The table below lists the calculated volume per atom and density of 9 crystals that contain cobalt, obtained with MACE-MPA-0 in MACE 0.3.16. Mean atomic masses need no calculation of this kind, since they follow from the formula.

```
crystal,structure,volume per atom (Å³),mean atomic mass (u),density (g/cm³)
MnCoPt6,P4/mmm,14.977,160.5,17.80
Al6Co2CuIr3,P-3m1,13.037,76.7,9.76
CoMo,R-3m,13.348,77.4,9.63
CoAg,P4/mmm,14.570,83.4,9.51
AlCoRuGe,P4mm,12.703,64.9,8.48
Al2Ga3Co5,R-3m,11.796,55.8,7.85
MnCoAs2,Pmn2_1,14.265,65.9,7.67
TiCo2,cubic Laves,12.501,55.2,7.34
TiCo2SnO6,R3,11.259,38.0,5.61
```

Reading down the column, MnCoPt6 has the largest volume per atom, 14.977 Å³, and TiCo2SnO6 the smallest, 11.259 Å³. As a rule, though not without exceptions, a higher mean atomic mass goes together with a larger volume per atom in this table. Compare Al6Co2CuIr3 with MnCoAs2. With 76.7 u against 65.9 u, Al6Co2CuIr3 has the higher mean atomic mass, and still its volume per atom is smaller: 13.037 Å³ against 14.265 Å³.